**Single layers that contain oxygen: ionisation energy and minimum direct gap**

The values in the following table, the ionisation energy and minimum direct gap of 8 single layers that contain oxygen, were obtained from PBE calculations in CP2K. The crystal structures had been relaxed beforehand with a different method, PBE+D3(BJ).

```
crystal    ionisation energy (eV)  minimum direct gap (eV)
PtO2                          6.9                      2.1
CdMoTeO6                      8.3                      3.3
TaVO5                         8.7                      2.2
NbIBrO                        5.6                      1.0
WO2                           6.7                      1.9
WMoO4                         6.6                      1.8
Ta2Mo2O11                     8.6                      2.7
Nb2O5                         9.3                      2.9
```

- The minimum direct gap and the ionisation energy largely go together: a larger minimum direct gap usually comes with a higher ionisation energy.
- CdMoTeO6 and TaVO5 provide a counterexample. The minimum direct gap of CdMoTeO6 is larger (3.3 eV against 2.2 eV), but the ionisation energy of CdMoTeO6 is lower (8.3 eV against 8.7 eV).
- Of the crystals in the table, CdMoTeO6 has the largest minimum direct gap, at 3.3 eV, while NbIBrO has the smallest, at 1.0 eV.